The table lists 10 films with (001) faces that contain selenium with their ionisation energy and band gap. All values were calculated with r2SCAN in the unnamed plane-wave code.

| crystal | crystal structure | film | ionisation energy (eV) | band gap (eV) |
|---|---|---|---|---|
| Pb2TeSe(001) | C2/m | 7.3 Å | 4.235 | 0.494 |
| PbSe(001) | rock salt | 9.4 Å | 4.627 | 1.078 |
| Sr5TeSe4(001) | I4/m | 12.6 Å | 4.745 | 2.614 |
| ZrSeO(001) | P2_13 | 8.7 Å | 4.859 | 1.851 |
| TaInSe2S2(001) | P2_1/c | 9.5 Å | 5.086 | 0.431 |
| FeAsSe(001) | P2_1/c | 10.8 Å | 5.142 | 0.156 |
| PbSeO3(001) | P2_1/m | 19.2 Å | 5.815 | 3.737 |
| La5Bi5Se2O18(001) | – | 10 Å, Se at the surface | 5.943 | 0.544 |
| HfSe2(001) | P2_1/c | 6.6 Å | 6.434 | 1.719 |
| Ag2SeO4(001) | Fddd | 6.3 Å | 6.864 | 1.572 |

In this table, the ionisation energy and the band gap show no clear relation. Split the table in two. The 4 crystals that contain oxygen have a mean ionisation energy of 5.870 eV. The remaining ones average 5.045 eV. The ionisation energy ranges from 4.235 eV for Pb2TeSe(001) to 6.864 eV for Ag2SeO4(001).